A table of density of states near the Fermi level, maximum atomic spin moment and degree of spin polarisation near the Fermi level for crystals that contain manganese

This table summarizes density of states near the Fermi level, maximum atomic spin moment and degree of spin polarisation near the Fermi level of 8 crystals that contain manganese, as computed at the PBEsol level with FLEUR MaX-R8.1.

<table>
<tr><th>crystal</th><th>DOS within 0.2 eV of the Fermi level (states/eV per atom)</th><th>max. spin moment of an atom (μB)</th><th>degree of spin polarisation (%)</th></tr>
<tr><td>MnAl2Ni3 (P4/mmm)</td><td>0.5</td><td>3.3</td><td>21</td></tr>
<tr><td>Mn2CoIrGe2 (P-6m2)</td><td>0.7</td><td>2.7</td><td>4</td></tr>
<tr><td>MnFe2Ni3 (Pmmm)</td><td>1.1</td><td>2.4</td><td>30</td></tr>
<tr><td>MnCoGe (P6_3/mmc)</td><td>0.8</td><td>2.4</td><td>12</td></tr>
<tr><td>MnGa2Ir (P4/mmm)</td><td>0.4</td><td>2.4</td><td>12</td></tr>
<tr><td>Mn3Fe4Ni (C2/m)</td><td>1.3</td><td>2.3</td><td>16</td></tr>
<tr><td>Mn3Ge (Cu3Au type)</td><td>1.1</td><td>1.7</td><td>63</td></tr>
<tr><td>Mn3As (Pm-3n)</td><td>1.5</td><td>1.1</td><td>48</td></tr>
</table>

With 3.3 μB, the maximum atomic spin moment of MnAl2Ni3 is the largest in the set. At the other end, Mn3As has 1.1 μB. Where the density of states near the Fermi level is higher, the maximum atomic spin moment is usually smaller.

Compared with MnGa2Ir, Mn2CoIrGe2 has a higher density of states near the Fermi level (0.7 states/eV per atom versus 0.4 states/eV per atom) and yet a larger maximum atomic spin moment (2.7 μB versus 2.4 μB). Crystals that contain nickel (3 in total) have a mean maximum atomic spin moment of 2.7 μB, against 2.1 μB for the others.